This table covers 11 crystals of two elements. It shows basal-plane phonon-limited resistivity at 300 K, Drude plasma energy, formation energy and electron–phonon coupling constant. These were computed with PBEsol, using the unnamed code.

| crystal | structure | basal-plane phonon-limited resistivity at 300 K (μΩ cm) | Drude plasma energy (eV) | formation energy (eV/atom) | electron–phonon coupling λ |
|---|---|---|---|---|---|
| Ta3Nb | P4/mmm | 14.5 | 8.785 | 0.00 | 1.01 |
| TaNb2 | I4/mmm | 16.7 | 8.328 | −0.01 | 1.13 |
| AlAg5 | P-62m | 5.7 | 7.527 | −0.07 | 0.23 |
| CuRu5 | P-6m2 | 9.4 | 6.688 | 0.09 | 0.44 |
| AlAg | P-3m1 | 7.3 | 6.679 | −0.04 | 0.35 |
| ZnNi | P4/mmm | 4.9 | 6.403 | −0.27 | 0.12 |
| Al3Pt2 | P-3m1 | 5.3 | 5.434 | −1.00 | 0.17 |
| V2Pd | P4/nmm | 17.6 | 4.562 | −0.19 | 0.49 |
| Al5W | R32 | 18.1 | 4.306 | −0.15 | 0.31 |
| TaAl5 | R32 | 14.4 | 3.839 | −0.19 | 0.18 |
| Hf3C2 | R-3m | 16.4 | 3.430 | −0.84 | 0.21 |

Compare formation energy and electron–phonon coupling constant. In most cases, the crystal with the higher formation energy also has the larger electron–phonon coupling constant. The tendency does not hold for AlAg5 and V2Pd. The formation energy is −0.07 eV/atom for AlAg5 and −0.19 eV/atom for V2Pd. The electron–phonon coupling constant is 0.23 for AlAg5 and 0.49 for V2Pd, so smaller for AlAg5.